## Electron affinity and minimum direct gap of films that contain carbon

For 13 films that contain carbon, the electron affinity and minimum direct gap were calculated with PBEsol, using SIESTA, and the results are collected in the following table. Structural relaxation was carried out beforehand, with PBE.

```json
[
  {"crystal": "Al4C3(10-11)", "crystal structure": "R-3m", "film": "14.4 Å", "electron affinity (eV)": 2.947, "minimum direct gap (eV)": 1.45},
  {"crystal": "NbGaC2(10-10)", "crystal structure": "P6_3mc", "film": "11.9 Å", "electron affinity (eV)": 3.122, "minimum direct gap (eV)": 0.32},
  {"crystal": "Sc2CS(11-20)", "crystal structure": "P3m1", "film": "5.7 Å", "electron affinity (eV)": 2.176, "minimum direct gap (eV)": 1.12},
  {"crystal": "LiBC(11-20)", "crystal structure": "P6_3/mmc", "film": "5.5 Å", "electron affinity (eV)": 3.380, "minimum direct gap (eV)": 0.76},
  {"crystal": "Si2C(100)", "crystal structure": "Imm2", "film": "6.5 Å", "electron affinity (eV)": 4.819, "minimum direct gap (eV)": 0.47},
  {"crystal": "Ge3C(11-20)", "crystal structure": "P6_3mc", "film": "9.1 Å", "electron affinity (eV)": 4.124, "minimum direct gap (eV)": 0.21},
  {"crystal": "Ca4TeCI2(010)", "crystal structure": "C2/m", "film": "4.2 Å", "electron affinity (eV)": 1.567, "minimum direct gap (eV)": 1.47},
  {"crystal": "ZrSiC2(11-20)", "crystal structure": "R3m", "film": "6.6 Å", "electron affinity (eV)": 2.644, "minimum direct gap (eV)": 0.82},
  {"crystal": "Si6SnC(11-20)", "crystal structure": "R3m", "film": "3.8 Å", "electron affinity (eV)": 4.415, "minimum direct gap (eV)": 0.57},
  {"crystal": "SiC(10-10)", "crystal structure": "P6_3mc", "film": "8.0 Å, H-capped", "electron affinity (eV)": 2.370, "minimum direct gap (eV)": 2.66},
  {"crystal": "SiSnC2(11-20)", "crystal structure": "P3m1", "film": "6.7 Å", "electron affinity (eV)": 4.271, "minimum direct gap (eV)": 0.94},
  {"crystal": "Li2CO3(001)", "crystal structure": "C2/c", "film": "8.7 Å", "electron affinity (eV)": 1.034, "minimum direct gap (eV)": 5.26},
  {"crystal": "Si5C(11-20)", "crystal structure": "P3m1", "film": "3.6 Å", "electron affinity (eV)": 4.341, "minimum direct gap (eV)": 0.74}
]
```

The minimum direct gap ranges from 0.21 eV for Ge3C(11-20) to 5.26 eV for Li2CO3(001). A tendency can be seen in the table: a larger electron affinity mostly comes with a smaller minimum direct gap.

An exception is Si6SnC(11-20). Its electron affinity of 4.415 eV exceeds the 4.124 eV of Ge3C(11-20), but its minimum direct gap, 0.57 eV, is larger than that of Ge3C(11-20), 0.21 eV. Another case that does not follow the tendency concerns SiSnC2(11-20) and NbGaC2(10-10). SiSnC2(11-20) has the larger electron affinity of the two (4.271 eV compared with 3.122 eV), whereas its minimum direct gap is larger, at 0.94 eV compared with 0.32 eV for NbGaC2(10-10).